Table: defect formation energy, maximum shift of a host atom and outward shift of the neighbours of tin vacancies in crystals that contain tin

This table gives calculated values of the defect formation energy, maximum shift of a host atom and outward shift of the neighbours for 6 tin vacancies in crystals that contain tin. All calculations were carried out with PBEsol in CP2K 2026.2.

| crystal | crystal structure | defect | defect formation energy (eV) | max. shift of a host atom (Å) | mean outward shift of neighbours (Å) |
|---|---|---|---|---|---|
| SnPbO3 | cubic perovskite | Sn vacancy, cell of 39 atoms | 8.9 | 0.445 | 0.048 |
| Ti5Sn3 | P6_3/mcm | Sn vacancy, cell of 31 atoms | 3.4 | 0.492 | -0.071 |
| Mg2Sn | antifluorite | Sn vacancy, cell of 23 atoms | 1.4 | 0.095 | -0.095 |
| Ge7Sn | P3m1 | Sn vacancy, +3% biaxial strain in the (0001) plane, cell of 31 atoms | 2.2 | 0.547 | -0.383 |
| Si2Ge7Sn | R3m | Sn vacancy, cell of 39 atoms | 1.5 | 0.671 | -0.578 |
| Si3Ge5Sn2 | R3m | Sn vacancy (site 1 of 2), cell of 29 atoms | 0.7 | 2.159 | -0.693 |

As the outward shift of the neighbours becomes larger, the defect formation energy mostly becomes higher too, with some exceptions. Compare the Sn vacancy in Mg2Sn with the Sn vacancy in Ge7Sn: the Sn vacancy in Mg2Sn has the larger outward shift of the neighbours (-0.095 Å against -0.383 Å) but the lower defect formation energy (1.4 eV against 2.2 eV). Averaged over the 3 crystals that contain germanium, the outward shift of the neighbours is -0.551 Å. The remaining crystals average -0.039 Å. The largest outward shift of the neighbours here is that of the Sn vacancy in SnPbO3, 0.048 Å, and the smallest is found for the Sn vacancy in Si3Ge5Sn2, -0.693 Å.

All defects are neutral, and their energies refer to atoms exchanged with the pure elements.